**Computed Fermi velocity and density of states near the Fermi level across crystals that contain titanium**

Here we compare Fermi velocity and density of states near the Fermi level for 9 crystals that contain titanium. The values come from calculations with PBEsol, run in CP2K. All structures come from an earlier relaxation with PBE. The formula fixes the mean atomic mass. It is not an output of the calculations. Not all of these crystals may be possible to make. The calculations do not settle this, and some exist only on paper.

| crystal | structure | mean Fermi velocity (×10⁵ m/s) | mean atomic mass (u) | DOS within 0.2 eV of the Fermi level (states/eV per atom) |
|---|---|---|---|---|
| TiTaSi2 | Immm | 5.46 | 71.25 | 0.482 |
| TiMoN2 | P-3m1 | 3.64 | 42.96 | 0.285 |
| TiZnNiCu | P4mm | 3.11 | 58.87 | 0.722 |
| CaTiPN | R3m | 5.13 | 33.23 | 0.250 |
| TiMoN2 | R-3m | 5.39 | 42.96 | 0.552 |
| TiTaAg2 | P2/m | 3.89 | 111.14 | 0.828 |
| HfTiCN | R3m | 6.51 | 63.09 | 0.303 |
| TiW2 | Fmmm | 4.47 | 138.52 | 1.014 |
| TiTaRu2 | P2/m | 4.80 | 107.74 | 0.867 |

At the top of the range is TiW2, with the highest density of states near the Fermi level: 1.014 states/eV per atom. At the bottom is CaTiPN, with 0.250 states/eV per atom. In most cases, the density of states near the Fermi level is higher when the mean atomic mass is higher. This is a tendency, not a law. Take TiTaSi2 and TiZnNiCu. TiTaSi2 has the higher mean atomic mass, 71.25 u against 58.87 u. But its density of states near the Fermi level is lower, 0.482 states/eV per atom against 0.722 states/eV per atom. The same happens with HfTiCN and TiMoN2 (R-3m). Here HfTiCN has a higher mean atomic mass (63.09 u, compared with 42.96 u for TiMoN2 (R-3m)). Its density of states near the Fermi level, however, is lower. The values are 0.303 states/eV per atom for HfTiCN and 0.552 states/eV per atom for TiMoN2 (R-3m). The 4 crystals that contain nitrogen have a mean density of states near the Fermi level of 0.348 states/eV per atom. The others average 0.783 states/eV per atom.